The table lists the minimum direct gap and mean nearest-neighbour distance of 11 single layers. We calculate all values with PW91 in VASP.

<table>
<tr><th>crystal</th><th>minimum direct gap (eV)</th><th>mean nearest-neighbour distance (Å)</th></tr>
<tr><td>GaInTe2</td><td>1.402</td><td>2.6780</td></tr>
<tr><td>CdSn3O4</td><td>1.723</td><td>2.2321</td></tr>
<tr><td>AuBr</td><td>2.097</td><td>2.4891</td></tr>
<tr><td>GaInSe2</td><td>1.586</td><td>2.5295</td></tr>
<tr><td>MoTe2</td><td>1.065</td><td>2.7383</td></tr>
<tr><td>HfSe2</td><td>1.474</td><td>2.6858</td></tr>
<tr><td>GaInS2</td><td>1.980</td><td>2.3954</td></tr>
<tr><td>GeSeS</td><td>0.700</td><td>2.4969</td></tr>
<tr><td>GeSn3O4</td><td>2.684</td><td>2.1636</td></tr>
<tr><td>AuI</td><td>2.343</td><td>2.6330</td></tr>
<tr><td>HfO2</td><td>5.107</td><td>2.1044</td></tr>
</table>

Crystals with a larger minimum direct gap tend to have a smaller mean nearest-neighbour distance. Compared with GeSeS, HfSe2 goes against the trend. It has a larger minimum direct gap, 1.474 eV instead of 0.700 eV, and still its mean nearest-neighbour distance of 2.6858 Å is larger than the 2.4969 Å of GeSeS. At 2.7383 Å, the mean nearest-neighbour distance of MoTe2 is the largest mean nearest-neighbour distance in the table. The smallest mean nearest-neighbour distance belongs to HfO2, with 2.1044 Å.